Table of lattice parameter a, density and formation energy for crystals of space group I4_1md that contain sulfur

This table covers 7 crystals of space group I4_1md that contain sulfur. For each, it gives the lattice parameter a, density and formation energy. We calculated them with r2SCAN in the unnamed code.

```
crystal   a (Å)  density (g/cm³)  formation energy (eV/atom)
VGeS4    8.0581             3.67                     -0.4941
In2TeS2  7.6251             4.34                     -0.6611
Ga2TeS2  7.1394             4.22                     -0.7143
Al2TeS2  7.1122             3.17                     -1.0525
LuAgSeS  5.4582             7.33                     -1.4168
LuAuSeS  5.3911             8.88                     -1.1988
LuCuSeS  5.3581             7.11                     -1.3272
```

- The formation energy and the lattice parameter a tend to rise together. A higher formation energy usually goes with a larger lattice parameter a.
- LuAuSeS and LuAgSeS break the pattern. The formation energy is -1.1988 eV/atom for LuAuSeS and -1.4168 eV/atom for LuAgSeS. The lattice parameter a is 5.3911 Å for LuAuSeS and 5.4582 Å for LuAgSeS, so that of LuAuSeS is smaller.
- In this table, the lattice parameter a of VGeS4 is the largest, at 8.0581 Å. That of LuCuSeS is the smallest, at 5.3581 Å.